The lattice parameter a, minimum optical phonon frequency and maximum zone-centre phonon frequency without LO shift given here for 6 crystals of space group Pc that contain oxygen came from PET-OMat-S calculations run in UPET.

```
crystal  a (Å)  min. optical phonon at Γ (cm⁻¹)  max. phonon at Γ, no LO shift (cm⁻¹)
ZrVO4    4.987                           133.89                                   702
ZrTiO4   5.010                           124.52                                   748
HfWN2O2  5.085                           114.44                                   831
HfVO4    4.964                           121.30                                   726
HfWO4    5.195                           104.02                                   755
ZrHfO4   5.109                           101.58                                   735
```

In most pairs of crystals, the one with the higher minimum optical phonon frequency had the smaller lattice parameter a. Not every pair followed it. ZrVO4 had a higher minimum optical phonon frequency than HfVO4 (133.89 cm⁻¹ against 121.30 cm⁻¹), but a lattice parameter a of 4.987 Å, which was larger than the 4.964 Å of HfVO4.